### Crystals of space group P3m1 that contain chlorine: lattice parameter a and density

The lattice parameter a and density below were calculated for 6 crystals of space group P3m1 that contain chlorine with AM05, using SIESTA 5.4.2. Unlike the other columns, mean atomic mass is taken from the formula rather than calculated.

| crystal | a (Å) | density (g/cm³) | mean atomic mass (u) |
|---|---|---|---|
| CuAgCl2 | 3.891 | 4.484 | 61 |
| Zn2NCl | 3.405 | 4.653 | 45 |
| Cu2NCl | 3.249 | 5.157 | 44 |
| Ni2NCl | 3.152 | 5.468 | 42 |
| Mn2NCl | 3.136 | 5.290 | 40 |
| Co2NCl | 3.110 | 5.674 | 42 |

Crystals with a larger lattice parameter a mostly have a lower density. Against this tendency, the lattice parameter a of Ni2NCl exceeds that of Mn2NCl (3.152 Å against 3.136 Å), while its density is higher: 5.468 g/cm³ against 5.290 g/cm³. The largest lattice parameter a belongs to CuAgCl2 (3.891 Å), the smallest to Co2NCl (3.110 Å).